Here, 10 crystals that contain iron are listed with their degree of spin polarisation near the Fermi level and density of states near the Fermi level. Each value was computed with SCAN in VASP 6.6.1.

| crystal | structure | degree of spin polarisation (%) | DOS within 0.2 eV of the Fermi level (states/eV per atom) |
|---|---|---|---|
| LaFeO3 | cubic perovskite | 34.0 | 0.29 |
| Fe3CoB4 | Imm2 | 41.9 | 0.38 |
| Fe2CoNi4Pt | Pmmm | 28.9 | 0.39 |
| Fe2CoNi4Pd | Pmmm | 34.9 | 0.41 |
| KFe2As2 | I4/mmm | 41.9 | 0.43 |
| FePt | P4/mmm | 52.0 | 0.58 |
| Fe3Si | Fm-3m | 35.8 | 0.72 |
| MnFe2Si | Heusler | 99.9 | 0.90 |
| GaFe3 | Fm-3m | 65.3 | 0.99 |
| AlFe3 | Fm-3m | 64.4 | 0.99 |

Most crystals with a higher degree of spin polarisation near the Fermi level also show a higher density of states near the Fermi level. This does not have to hold for every pair. The trend does not hold for Fe3CoB4 and Fe2CoNi4Pd. Fe3CoB4 has a degree of spin polarisation near the Fermi level of 41.9 %, while Fe2CoNi4Pd has 34.9 %. However, Fe3CoB4 has a density of states near the Fermi level of 0.38 states/eV per atom, which is lower than the 0.41 states/eV per atom of Fe2CoNi4Pd. Among these crystals, the degree of spin polarisation near the Fermi level is highest for MnFe2Si, with 99.9 %. It is lowest for Fe2CoNi4Pt, with 28.9 %.